## Table of band gap and density for crystals of 5 elements

Each row is one of 12 crystals of 5 elements. The columns hold the band gap and density. We calculated them in the unnamed plane-wave code with r2SCAN.

```
crystal         structure  band gap (eV)  density (g/cm³)
BaTa2Al2Pb3O12       I4mm          2.048              9.2
Ga2In2Bi2SbAs         R3m          0.000              6.4
CdAg2SnTe3S            P1          0.453              5.7
ZnCuAgSnSe4           I-4          0.000              5.7
Zr2HfTiSi4O16          C2          2.791              5.6
YNbBe2SiGe          P-3m1          0.000              5.5
Ca6Ag6SbAsP4          P-6          0.000              5.3
AlAgSiTe3Se            P1          1.726              5.0
YInSiGeO7              P1          4.013              4.9
SrCaZrTiO6          P-42c          3.193              4.8
CuAgGe2P2S2            Pm          0.000              4.6
SnH5CI3N2            Amm2          0.997              3.5
```

Sort the crystals by the band gap, and the density shows no clear pattern. The density spans a range from 3.5 g/cm³ for SnH5CI3N2 to 9.2 g/cm³ for BaTa2Al2Pb3O12.